Calculated with PBE+D3(BJ) in CP2K, the maximum zone-centre phonon frequency without LO shift, minimum optical phonon frequency and band gap of 15 crystals of space group R-3m are collected in the table below.

```json
[
  {"crystal": "Ca2Hg3Sn", "max. phonon at Γ, no LO shift (cm⁻¹)": 164.89, "min. optical phonon at Γ (cm⁻¹)": -39, "band gap (eV)": 0.000},
  {"crystal": "BaCaO2", "max. phonon at Γ, no LO shift (cm⁻¹)": 533.30, "min. optical phonon at Γ (cm⁻¹)": -180, "band gap (eV)": 0.000},
  {"crystal": "Ca2Hg3Si", "max. phonon at Γ, no LO shift (cm⁻¹)": 234.25, "min. optical phonon at Γ (cm⁻¹)": -29, "band gap (eV)": 0.000},
  {"crystal": "Sb", "max. phonon at Γ, no LO shift (cm⁻¹)": 142.69, "min. optical phonon at Γ (cm⁻¹)": 96, "band gap (eV)": 0.000},
  {"crystal": "Sb2Te3", "max. phonon at Γ, no LO shift (cm⁻¹)": 167.22, "min. optical phonon at Γ (cm⁻¹)": 53, "band gap (eV)": 0.000},
  {"crystal": "AgAsS2", "max. phonon at Γ, no LO shift (cm⁻¹)": 269.26, "min. optical phonon at Γ (cm⁻¹)": 78, "band gap (eV)": 0.191},
  {"crystal": "LiSbO2", "max. phonon at Γ, no LO shift (cm⁻¹)": 417.01, "min. optical phonon at Γ (cm⁻¹)": -160, "band gap (eV)": 0.624},
  {"crystal": "RbBiO2", "max. phonon at Γ, no LO shift (cm⁻¹)": 384.45, "min. optical phonon at Γ (cm⁻¹)": 38, "band gap (eV)": 0.725},
  {"crystal": "KBiO2", "max. phonon at Γ, no LO shift (cm⁻¹)": 395.01, "min. optical phonon at Γ (cm⁻¹)": 61, "band gap (eV)": 0.852},
  {"crystal": "LiAsO2", "max. phonon at Γ, no LO shift (cm⁻¹)": 472.85, "min. optical phonon at Γ (cm⁻¹)": -190, "band gap (eV)": 1.082},
  {"crystal": "LiBiO2", "max. phonon at Γ, no LO shift (cm⁻¹)": 411.93, "min. optical phonon at Γ (cm⁻¹)": -133, "band gap (eV)": 1.131},
  {"crystal": "LiInO2", "max. phonon at Γ, no LO shift (cm⁻¹)": 478.16, "min. optical phonon at Γ (cm⁻¹)": 131, "band gap (eV)": 2.190},
  {"crystal": "LaCuO2", "max. phonon at Γ, no LO shift (cm⁻¹)": 635.56, "min. optical phonon at Γ (cm⁻¹)": 109, "band gap (eV)": 2.630},
  {"crystal": "LaAgO2", "max. phonon at Γ, no LO shift (cm⁻¹)": 567.35, "min. optical phonon at Γ (cm⁻¹)": 80, "band gap (eV)": 2.838},
  {"crystal": "LiGaO2", "max. phonon at Γ, no LO shift (cm⁻¹)": 563.44, "min. optical phonon at Γ (cm⁻¹)": 219, "band gap (eV)": 3.783}
]
```

Crystals with a higher maximum zone-centre phonon frequency without LO shift mostly have a larger band gap as well. BaCaO2 and RbBiO2 run against this tendency: BaCaO2 has the higher maximum zone-centre phonon frequency without LO shift (533.30 cm⁻¹ against 384.45 cm⁻¹), yet its band gap is smaller, 0.000 eV against 0.725 eV. Averaged over the 10 crystals that contain oxygen, the band gap is 1.585 eV, against 0.038 eV for the rest.

With PBE+D3(BJ), calculated band gaps tend to be smaller than measured. In the phonon frequency table, a negative entry stands for an imaginary frequency, which means the structure is not stable as given.